We calculated the basal-plane phonon-limited resistivity at 300 K, electron mean free path at 300 K and minimum optical phonon frequency of 7 crystals that contain nitrogen with PBEsol, using the unnamed code, and collect the results in the table below.

```
crystal   structure  basal-plane phonon-limited resistivity at 300 K (μΩ cm)  electron mean free path at 300 K (nm)  min. optical phonon at Γ (cm⁻¹)
NbMo2CN2       P3m1                                                     24.0                                    6.3                            159.2
Ti2CN          R-3m                                                     11.9                                    7.5                            234.6
Ta2VN3        P-62m                                                     20.0                                   14.9                            192.3
Zn2InN         R-3m                                                     27.1                                    5.6                             31.6
Ti4CN3       I4/mmm                                                     12.2                                    6.2                            202.2
Zr3MoN4       P-6m2                                                    129.2                                    1.7                             36.8
TaNbCN        P-6m2                                                     20.1                                    4.8                             87.8
```

With a minimum optical phonon frequency of 234.6 cm⁻¹, Ti2CN stands at the upper end of the range, while Zn2InN, at 31.6 cm⁻¹, marks the lower end. For the majority of entries, a crystal whose basal-plane phonon-limited resistivity at 300 K is higher than that of another has a lower minimum optical phonon frequency. Comparing NbMo2CN2 and TaNbCN shows a deviation from this behaviour, since NbMo2CN2 combines a higher basal-plane phonon-limited resistivity at 300 K (24.0 μΩ cm against 20.1 μΩ cm) with a minimum optical phonon frequency that is higher (159.2 cm⁻¹ against 87.8 cm⁻¹). Ta2VN3 and TaNbCN have nearly the same basal-plane phonon-limited resistivity at 300 K (20.0 μΩ cm and 20.1 μΩ cm) but clearly different values of the minimum optical phonon frequency (192.3 cm⁻¹ and 87.8 cm⁻¹). The 4 crystals that contain carbon have a mean minimum optical phonon frequency of 170.9 cm⁻¹, compared with 86.9 cm⁻¹ for the remaining crystals.